**Crystals that contain ruthenium: bulk modulus, Poisson's ratio and density**

For 11 crystals that contain ruthenium, the bulk modulus, Poisson's ratio and density were calculated with SevenNet-l3i5 using SevenNet, and the results are collected below.

```json
[
  {"crystal": "Ru4W", "structure": "I4/m", "bulk modulus (GPa)": 293.25, "Poisson's ratio": 0.3671, "density (g/cm³)": 13.559},
  {"crystal": "NbAlRu2", "structure": "P4/mmm", "bulk modulus (GPa)": 252.78, "Poisson's ratio": 0.3766, "density (g/cm³)": 9.048},
  {"crystal": "Ti3Ru5", "structure": "Im-3m", "bulk modulus (GPa)": 250.30, "Poisson's ratio": 0.3757, "density (g/cm³)": 9.257},
  {"crystal": "CoNiRu2", "structure": "P2/m", "bulk modulus (GPa)": 227.58, "Poisson's ratio": 0.3605, "density (g/cm³)": 10.496},
  {"crystal": "CoRu2Sn", "structure": "P4_2/mmc", "bulk modulus (GPa)": 213.80, "Poisson's ratio": 0.4268, "density (g/cm³)": 10.685},
  {"crystal": "RuMoSi", "structure": "half-Heusler", "bulk modulus (GPa)": 205.41, "Poisson's ratio": 0.4480, "density (g/cm³)": 7.747},
  {"crystal": "Al2RhRu", "structure": "Pm", "bulk modulus (GPa)": 197.35, "Poisson's ratio": 0.3374, "density (g/cm³)": 7.937},
  {"crystal": "Al2NiRu", "structure": "P4/mmm", "bulk modulus (GPa)": 172.96, "Poisson's ratio": 0.3894, "density (g/cm³)": 6.791},
  {"crystal": "NbRuPb2O6", "structure": "P4/mmm", "bulk modulus (GPa)": 162.40, "Poisson's ratio": 0.3285, "density (g/cm³)": 8.726},
  {"crystal": "Sr2CaRu3O9", "structure": "P4/mmm", "bulk modulus (GPa)": 151.88, "Poisson's ratio": 0.3450, "density (g/cm³)": 5.880},
  {"crystal": "Al5CuRu", "structure": "P-6m2", "bulk modulus (GPa)": 119.32, "Poisson's ratio": 0.3759, "density (g/cm³)": 4.747}
]
```

The highest density belongs to Ru4W, and the lowest to Al5CuRu. A higher bulk modulus tends to come with a higher density in this table. NbAlRu2 does not fit this tendency. Its bulk modulus is higher than that of CoRu2Sn (252.78 GPa against 213.80 GPa), yet its density is lower (9.048 g/cm³ against 10.685 g/cm³). Averaged over the 4 crystals that contain aluminium, the density is 7.131 g/cm³. For the rest it is 9.479 g/cm³.